Table of extinction coefficient at 589 nm and reflectance at 589 nm for crystals that contain copper

The table lists the extinction coefficient at 589 nm and reflectance at 589 nm of 14 crystals that contain copper. All values were calculated with r2SCAN (shifted to the HSE06 gap) in VASP.

| crystal | structure | extinction coefficient at 589 nm | reflectance at 589 nm (%) |
|---|---|---|---|
| Cu2GeS3 | Cc | 0.912 | 32.6 |
| Cu2SiSe3 | Cc | 0.515 | 31.4 |
| In4Cu4Se7S | Imm2 | 0.513 | 27.4 |
| CuAsN2 | I-42d | 0.319 | 24.3 |
| CuInS2 | P-4m2 | 0.264 | 22.6 |
| GaInCu2S4 | I-42m | 0.243 | 22.4 |
| AlCuS2 | Pmn2_1 | 0.072 | 20.8 |
| AlCuS2 | R3m | 0.026 | 20.1 |
| AlCuS2 | P1 | 0.009 | 19.5 |
| CuCSN | P6_3mc | 0.000 | 14.3 |
| CuSeCN | P6_3mc | 0.000 | 13.9 |
| CuCNO | P6_3mc | 0.000 | 10.1 |
| AlCuS2 | I-42d | 0.000 | 17.7 |
| CuTeCN | P6_3mc | 0.000 | 15.7 |

Crystals with a higher reflectance at 589 nm mostly have a higher extinction coefficient at 589 nm as well. This is a trend, not a strict rule. Taking only the 4 crystals that contain carbon, the mean extinction coefficient at 589 nm is 0.000. Taking all the others, it is 0.287.